The table below lists the density of states near the Fermi level and work function of 8 films that contain nickel, all of which were calculated with optB86b-vdW in VASP. The structures used here were relaxed beforehand with PBEsol.

| crystal | crystal structure | film | DOS within 0.2 eV of the Fermi level (states/eV per atom) | work function (eV) |
|---|---|---|---|---|
| NiPtGe2(100) | Pmn2_1 | 3.6 Å | 0.418 | 5.1 |
| NiGe(110) | Pnma | 8.7 Å | 0.456 | 4.6 |
| CoNiSiGe(010) | Pmn2_1 | 10.5 Å | 0.674 | 4.8 |
| AlNi(110) | CsCl type | 12.1 Å | 0.470 | 4.9 |
| NiCu4Ru2(001) | – | 8 Å, Ru at the surface | 1.346 | 5.0 |
| TiVNiGe(100) | Pmn2_1 | 4.2 Å | 1.197 | 4.7 |
| NiS(11-20) | R3m | 18.8 Å | 0.442 | 5.4 |
| ZrNiSi2(100) | Pmn2_1 | 7.7 Å | 0.343 | 4.2 |

We see no clear relation between the work function and the density of states near the Fermi level in this table. The highest density of states near the Fermi level in the table belongs to NiCu4Ru2(001) (1.346 states/eV per atom), and the lowest to ZrNiSi2(100) (0.343 states/eV per atom).